### Calculated electron affinity and minimum direct gap of films that contain aluminium

In this section we turn to 12 films that contain aluminium, whose electron affinity and minimum direct gap were calculated with PBE using GPAW 26.7.0 and are set out in the table below. All structures had first been relaxed with PBEsol, and the present calculations were carried out on these relaxed structures.

| crystal | crystal structure | film | electron affinity (eV) | minimum direct gap (eV) |
|---|---|---|---|---|
| AlHO2(001) | Pa-3 | 11.9 Å | 2.648 | 4.33 |
| Al3In2P5(100) | Imm2 | 4.0 Å | 3.667 | 2.12 |
| Al2PN(11-20) | P3m1 | 6.9 Å | 3.735 | 1.55 |
| Al3GaO6(11-20) | R-3 | 4.8 Å | 3.934 | 3.01 |
| AlGa2P2N(100) | Imm2 | 3.6 Å | 4.063 | 1.12 |
| InAlN2(11-20) | R3m | 6.6 Å | 4.215 | 1.26 |
| GaAlP2(100) | Pmn2_1 | 3.8 Å | 3.625 | 2.26 |
| AlN(001) | rock salt | 4.0 Å | 1.935 | 3.05 |
| AlGaAsN(11-20) | P3m1 | 7.1 Å | 4.298 | 0.57 |
| AlIn2As3(100) | I-4m2 | 8.4 Å | 3.960 | 1.10 |
| Al2GaAs2P(11-20) | P3m1 | 5.9 Å | 5.016 | 0.45 |
| AlCuTe2(110) | I-42d | 4.2 Å | 3.431 | 1.83 |

A tendency can be seen between the two properties, in that a larger electron affinity usually comes with a smaller minimum direct gap. Compare Al3GaO6(11-20) and AlCuTe2(110). Although the electron affinity of Al3GaO6(11-20) is larger (3.934 eV against 3.431 eV), its minimum direct gap (3.01 eV) is larger than the 1.83 eV of AlCuTe2(110).